This table holds calculated mean nearest-neighbour distance, shear modulus and longitudinal speed of sound for 9 crystals that contain barium. The method is PET-OMAD-S, and the program is UPET.

| crystal | structure | mean nearest-neighbour distance (Å) | shear modulus (GPa) | longitudinal speed of sound (km/s) |
|---|---|---|---|---|
| BaSrMo2O8 | I-4 | 1.92 | 28 | 4.541 |
| BaWMoPbO8 | I-4 | 1.93 | 21 | 3.743 |
| Ba2CuIO2 | R-3m | 2.35 | 13 | 3.382 |
| Ba3SrS4 | Pm-3m | 3.13 | 26 | 4.323 |
| Ba4TeSe3 | Pm-3m | 3.34 | 19 | 3.461 |
| Ba2SrHg3 | P-3m1 | 3.45 | 15 | 2.420 |
| BaZn | R-3m | 3.46 | 15 | 2.884 |
| Ba4BiSb | P4/mmm | 3.56 | 14 | 2.685 |
| BaCd | CsCl type | 3.60 | 13 | 2.647 |

- The mean nearest-neighbour distance ranges from 1.92 Å for BaSrMo2O8 up to 3.60 Å for BaCd.
- Crystals with a higher longitudinal speed of sound mostly have a smaller mean nearest-neighbour distance.
- Ba2SrHg3 and Ba4BiSb are one counterexample. The longitudinal speed of sound of Ba4BiSb (2.685 km/s) is higher than that of Ba2SrHg3 (2.420 km/s), but the mean nearest-neighbour distance of Ba4BiSb (3.56 Å) is larger than that of Ba2SrHg3 (3.45 Å).

Some of these crystals exist only on paper, and calculations like these do not tell whether all of them can be made.